### Computed minimum direct gap, surface energy and electron affinity for films with (11-20) faces

Here are 11 films with (11-20) faces, each with its minimum direct gap, surface energy and electron affinity. The numbers come from calculations with PBEsol, run in the unnamed code.

| crystal | crystal structure | film | minimum direct gap (eV) | surface energy (J/m²) | electron affinity (eV) |
|---|---|---|---|---|---|
| Cd2TeSe(11-20) | P3m1 | 11.1 Å | 1.27 | 0.2 | 4.18 |
| GaInP2(11-20) | P3m1 | 10.0 Å | 1.52 | 0.6 | 3.96 |
| NaNbO3(11-20) | R3c | 11.0 Å | 2.58 | 0.9 | 3.93 |
| GaInSb2(11-20) | R3m | 4.5 Å | 1.28 | 0.4 | 3.84 |
| AlGa4P5(11-20) | R3m | 3.9 Å | 2.02 | 0.7 | 3.84 |
| Zn5Te2Se2S(11-20) | R3m | 6.1 Å | 1.91 | 0.4 | 3.74 |
| Al2In3As5(11-20) | R3m | 4.2 Å | 1.82 | 0.5 | 3.68 |
| In5As3P2(11-20) | R3m | 4.2 Å | 1.69 | 0.5 | 3.63 |
| MgZn2CdS4(11-20) | P3m1 | 3.9 Å | 2.90 | 0.4 | 3.42 |
| CaCu2S2(11-20) | P-3m1 | 15.4 Å | 1.20 | 0.7 | 2.78 |
| K4ZnP2(11-20) | R-3m | 5.6 Å | 0.60 | 0.3 | 1.44 |

The electron affinity spans a range from 1.44 eV for K4ZnP2(11-20) to 4.18 eV for Cd2TeSe(11-20). The minimum direct gap and the electron affinity do not follow each other in any obvious way. On average, the electron affinity is 2.87 eV for the 3 crystals that contain zinc. For the rest, it is 3.73 eV.